Calculated shear modulus and Debye temperature: crystals that contain caesium

Below are shear modulus and Debye temperature for 10 crystals that contain caesium. The values were computed with PET-OMAD-S, using UPET 0.3.1. Mean atomic mass: from the formula, not from the calculations.

```
crystal               mean atomic mass (u)  shear modulus (GPa)  elastic Debye temperature (K)
Cs3RbI4 (Pm-3m)                     123.97                    4                             90
CsRbI2 (P4/mmm)                     118.04                    4                             96
CsRbAg4I6 (Amm2)                    117.60                    5                             98
Cs3KBr4 (Pm-3m)                      94.68                    6                            122
CsRb3H4 (Pm-3m)                      49.17                    8                            178
CsK3Cl4 (Pm-3m)                      49.00                    9                            195
Cs2HgO2 (I4/mmm)                     99.68                   10                            141
Cs2RbCl3 (P-3m1)                     76.27                   10                            168
CsF (rock salt)                      75.95                   11                            170
Cs2InAgBr3Cl3 (Cmcm)                 83.46                   12                            170
```

The mean shear modulus is 4 GPa among the 3 crystals that contain iodine and 9 GPa among the others. Crystals with a higher shear modulus mostly have a higher Debye temperature as well. Against the tendency: shear modulus 10 GPa for Cs2HgO2 and 8 GPa for CsRb3H4, Debye temperature 141 K and 178 K. The Debye temperature of Cs2HgO2 is thus lower despite its higher shear modulus. CsF and CsK3Cl4 form another exception: CsF has the higher shear modulus (11 GPa against 9 GPa), yet its Debye temperature is lower (170 K against 195 K).